The following table reports calculated band gap and surface energy for 7 films that contain oxygen, obtained with PBE in VASP.

| crystal | crystal structure | film | band gap (eV) | surface energy (J/m²) |
|---|---|---|---|---|
| TiV3O8(010) | Immm | 9.7 Å | 0.0 | 0.37 |
| CuRhO2(10-10) | R-3m | 5.4 Å | 0.0 | 1.44 |
| TaWCO(11-20) | P3m1 | 9.1 Å | 0.0 | 0.80 |
| MgSnO2(100) | P4/nmm | 9.3 Å | 1.2 | 0.62 |
| AlGaO3(001) | C2/m | 5.6 Å | 1.7 | 1.78 |
| BaO2(001) | I4/mmm | 13.8 Å | 2.4 | 0.22 |
| La2LuYO6(010) | Cm | 5.7 Å | 2.6 | 1.09 |

Of all entries, the surface energy is highest for AlGaO3(001), at 1.78 J/m², and lowest for BaO2(001), at 0.22 J/m². The surface energy does not follow the band gap in any clear way across the table.